Calculated change in volume per atom and distance to the site's neighbours of point defects in crystals that contain oxygen

For 9 point defects in crystals that contain oxygen, the change in volume per atom and distance to the site's neighbours given below were calculated with PBEsol in Quantum ESPRESSO 7.5.

```
crystal     crystal structure                      defect  change in volume (%)  mean distance to neighbours (Å)
RbIO3                     R3m                    14.3% Ba                 -2.29                             3.03
Li2TaNbO6                  R3  Ti-doped, cell of 40 atoms                 -0.46                             1.97
Rb2Zr3OF12               R-3m  Tl-doped, cell of 36 atoms                 -0.19                             2.84
Cu2O                    Pn-3m                    12.5% Ge                  0.53                             2.07
ZnCdO2                   P3m1                    11.1% Sn                  0.54                             2.07
HfGe3O8                  Cmmm                     12.5% N                  1.62                             1.97
NaNO3                    R-3c                     8.33% F                  2.92                             2.07
RuO2                   rutile                       25% F                  4.55                             2.13
MgZnO2                   R-3m  Cl-doped, cell of 28 atoms                  7.21                             2.42
```

No consistent trend links the change in volume per atom to the distance to the site's neighbours here. The change in volume per atom ranges from -2.29 % for RbIO3 with 14.3% Ba to 7.21 % for Cl-doped MgZnO2.